## Lattice parameter a and minimum optical phonon frequency of crystals of space group Pm-3m

The table below lists lattice parameter a and minimum optical phonon frequency for 6 crystals of space group Pm-3m. All values are calculated, using vdW-DF3-opt2 in Quantum ESPRESSO.

```
crystal  a (Å)  min. optical phonon at Γ (cm⁻¹)
Y4O       4.90                           142.17
La4O      5.16                            78.75
Sc3InO    4.41                           151.70
La3MgO    5.09                            77.04
Sc3AlO    4.35                           227.50
Y3MgO     4.80                           125.27
```

- Of all these crystals, Sc3AlO has the highest minimum optical phonon frequency and La3MgO the lowest. The values are 227.50 cm⁻¹ and 77.04 cm⁻¹.
- There is a rough inverse trend. A higher minimum optical phonon frequency mostly comes with a smaller lattice parameter a.
- Y4O and Y3MgO go against this. Y4O has the higher minimum optical phonon frequency of the two (142.17 cm⁻¹ against 125.27 cm⁻¹), but its lattice parameter a is larger: 4.90 Å against 4.80 Å.